# Table of lattice parameter a, bulk modulus and shear modulus for crystals of space group P4/nmm

The values of lattice parameter a, bulk modulus and shear modulus shown here for 8 crystals of space group P4/nmm come from PBEsol calculations carried out in the unnamed code.

| crystal | a (Å) | bulk modulus (GPa) | shear modulus (GPa) |
|---|---|---|---|
| Pb2SeS | 4.245 | 56.2 | 31 |
| TiVAs | 3.415 | 131.8 | 76 |
| TaPt | 3.334 | 254.0 | 89 |
| MgCdO2 | 3.187 | 146.9 | 66 |
| WMo | 3.141 | 302.4 | 140 |
| TaNi | 3.129 | 230.4 | 87 |
| TiVC | 3.049 | 220.1 | 124 |
| TiVN | 3.013 | 244.5 | 137 |

There is a general tendency here: where the shear modulus is higher, the bulk modulus is usually higher as well. One exception is TiVAs against MgCdO2: TiVAs has the higher shear modulus (76 GPa against 66 GPa), yet its bulk modulus is lower, at 131.8 GPa compared with 146.9 GPa. The shear modulus ranges from 31 GPa for Pb2SeS up to 140 GPa for WMo.